### Density, volume per atom and band gap of crystals of 5 elements

I ran PBE calculations in CP2K for 7 crystals of 5 elements. The table gives the resulting density, volume per atom and band gap for each of them.

| crystal | density (g/cm³) | volume per atom (Å³) | band gap (eV) |
|---|---|---|---|
| NaLaZrTiO6 (P2/m) | 5.1 | 12.9 | 1.9 |
| CsInWMoO8 (P3m1) | 4.2 | 21.6 | 4.1 |
| CsLaTiNbO6 (F-43m) | 6.3 | 13.5 | 0.0 |
| Hf2Sn2TeSe2S5 (P1) | 5.5 | 26.1 | 0.0 |
| BaSrZrNbO6 (F-43m) | 5.8 | 14.5 | 0.0 |
| Al2GaSbAs2N2 (P3m1) | 4.5 | 19.4 | 0.0 |
| Cd4Hg4TeSe4S3 (Imm2) | 6.2 | 29.8 | 0.0 |

No crystal in the table has a density above that of CsLaTiNbO6 (6.3 g/cm³) or below that of CsInWMoO8 (4.2 g/cm³). I see a tendency for density and band gap to move in opposite directions, with some exceptions. There are exceptions, such as NaLaZrTiO6 and Al2GaSbAs2N2: NaLaZrTiO6 has the higher density (5.1 g/cm³ against 4.5 g/cm³), yet its band gap is larger (1.9 eV against 0.0 eV).